We calculate change in volume per atom and density of states near the Fermi level for 14 point defects in crystals that contain carbon with rSCAN, using VASP, and list them below.

```
crystal    crystal structure                      defect  change in volume (%)  DOS within 0.4 eV of the Fermi level (states/eV per atom)
Ti6C5N                 P-3m1                    16.7% Hf                   3.9                                                      0.188
Si6GeC5                 Pmm2                    16.7% Ga                   2.7                                                      0.200
Si7Ge3C4                Imm2                       25% N                   0.3                                                      0.205
NbSi2C3                 P3m1                     16.7% B                   1.8                                                      0.224
Hf4Nb2CN5              P-3m1                       20% O                   0.3                                                      0.275
Zr2HfCN2                P3m1                       25% P                   3.6                                                      0.291
Ti3GeC2             P6_3/mmc  In-doped, cell of 48 atoms                   1.1                                                      0.294
Hf3TiCN3                P4mm                    8.33% Nb                  -0.5                                                      0.304
LuNi2B2C              I4/mmm                      25% Al                   4.0                                                      0.319
TaNbC2                  R-3m   V-doped, cell of 28 atoms                  -1.1                                                      0.324
Ta3SiC2             P6_3/mmc                       25% B                   1.4                                                      0.359
Ta2W3CN4               P-6m2   O-doped, cell of 40 atoms                  -0.4                                                      0.361
TaMoC2                 P-6m2                      25% Nb                   0.0                                                      0.481
ZrV2CN2                 P3m1                       25% S                   9.2                                                      0.629
```

The density of states near the Fermi level is highest for ZrV2CN2 with 25% S, at 0.629 states/eV per atom, and lowest for Ti6C5N with 16.7% Hf, at 0.188 states/eV per atom. No clear trend links density of states near the Fermi level to change in volume per atom in this table. The change in volume per atom of LuNi2B2C with 25% Al, 4.0 %, differs clearly from that of V-doped TaNbC2, -1.1 %, although their densities of states near the Fermi level are close (0.319 states/eV per atom and 0.324 states/eV per atom).